**Calculated gap between filled and empty levels and maximum atomic spin moment of point defects in crystals that contain chromium**

This table summarises the gap between filled and empty levels and maximum atomic spin moment of 7 point defects in crystals that contain chromium. The values are not measured but were calculated with PBE+U in VASP 6.6.1. The crystal structures had been relaxed beforehand with PBEsol.

```
crystal	crystal structure	defect	gap between filled and empty levels (eV)	max. spin moment of an atom (μB)
LiTiCrO4	Imma	Cr vacancy, cell of 27 atoms	0.77	2.1
CrGeTe3	–	25% Al, sheet	0.57	3.6
CrAgS2	R3m	S vacancy (6-fold site), −2% biaxial strain in the (0001) plane, cell of 27 atoms	0.46	3.3
NaCrO2	R-3m	F-doped, cell of 28 atoms	0.41	3.3
NaCrS2	R-3m	Cl-doped, −3% biaxial strain in the (0001) plane, cell of 28 atoms	0.00	3.4
Cr2CdS4	spinel	12.5% Co	0.00	3.2
CrBO3	R-3c	Sn-doped, cell of 40 atoms	0.00	3.2
```

CrGeTe3 with 25% Al stands at the upper end of the range, with a maximum atomic spin moment of 3.6 μB, and the Cr vacancy in LiTiCrO4 at the lower end, with 2.1 μB. In these data, knowledge of the maximum atomic spin moment gives little indication of the gap between filled and empty levels.